Below are the effective electron mass and band gap of 9 crystals of space group R3m that contain oxygen. These were computed, not measured. We used LAK as run in VASP 6.6.1. We did not relax the structures here. That had been done earlier with r2SCAN. The mean atomic mass in the table followed directly from each formula.

```
crystal,electron mass (mₑ),mean atomic mass (u),band gap (eV)
LiBrO3,0.767,26.97,4.3
CsRbBr2O6,0.815,47.42,4.5
KLiTa2O6,1.379,50.39,2.2
HfSiSn2O8,0.656,47.67,3.5
NaBrO3,0.618,30.18,4.0
SiGeSn2O8,0.423,38.84,3.3
WSiSn2O8,0.720,48.11,2.3
HfSnCO,0.874,81.30,2.4
MgAlInO4,0.336,32.87,3.6
```

We saw a tendency in the table. Where the band gap was larger, the mean atomic mass was mostly lower. CsRbBr2O6 went against this. Its band gap was larger than that of NaBrO3 (4.5 eV against 4.0 eV). Yet its mean atomic mass was higher: 47.42 u against 30.18 u. The 3 crystals that contain bromine had a mean band gap of 4.3 eV. The others averaged 2.9 eV. The band gap was largest for CsRbBr2O6 (4.5 eV) and smallest for KLiTa2O6 (2.2 eV).